Density and mean nearest-neighbour distance of crystals of three elements

We calculated the density and mean nearest-neighbour distance of 16 crystals of three elements with PBE. The runs were done in VASP. The table shows the results. The mean atomic mass is not a calculated result. It follows from the formula.

| crystal | mean atomic mass (u) | density (g/cm³) | mean nearest-neighbour distance (Å) |
|---|---|---|---|
| CrFeB8 (C2/m) | 19.43 | 4.378 | 1.782 |
| LiFeO2 (P6_3mc) | 23.70 | 4.192 | 2.065 |
| CeVO4 (I4_1/amd) | 42.51 | 4.815 | 1.849 |
| Al4As3N (R3m) | 43.34 | 3.586 | 2.261 |
| Y6TeO12 (R-3) | 44.90 | 5.387 | 2.116 |
| Ga2InP3 (P3m1) | 57.86 | 4.238 | 2.410 |
| NaTlO2 (R-3m) | 64.84 | 7.644 | 2.378 |
| HfPdO3 (R-3) | 66.58 | 8.655 | 2.081 |
| Ta2NbC3 (P-6) | 81.81 | 11.102 | 2.170 |
| BaTiSe3 (Amm2) | 84.42 | 5.233 | 2.631 |
| SiGe3Sn4 (P3m1) | 90.10 | 5.090 | 2.618 |
| SnPbP2 (P2/c) | 96.96 | 5.716 | 2.447 |
| K3LuI6 (Fm-3m) | 105.37 | 3.475 | 3.303 |
| SrCd2Sb2 (P-3m1) | 111.19 | 5.875 | 3.015 |
| Cd6Te5Se (P31m) | 115.95 | 5.482 | 2.793 |
| Au2SnBi (P-6m2) | 180.41 | 11.848 | 2.877 |

Crystals with a larger mean nearest-neighbour distance mostly have a higher mean atomic mass. The tendency does not hold for Al4As3N and HfPdO3. The mean nearest-neighbour distance of Al4As3N is larger (2.261 Å, against 2.081 Å for HfPdO3). Its mean atomic mass is lower (43.34 u, against 66.58 u).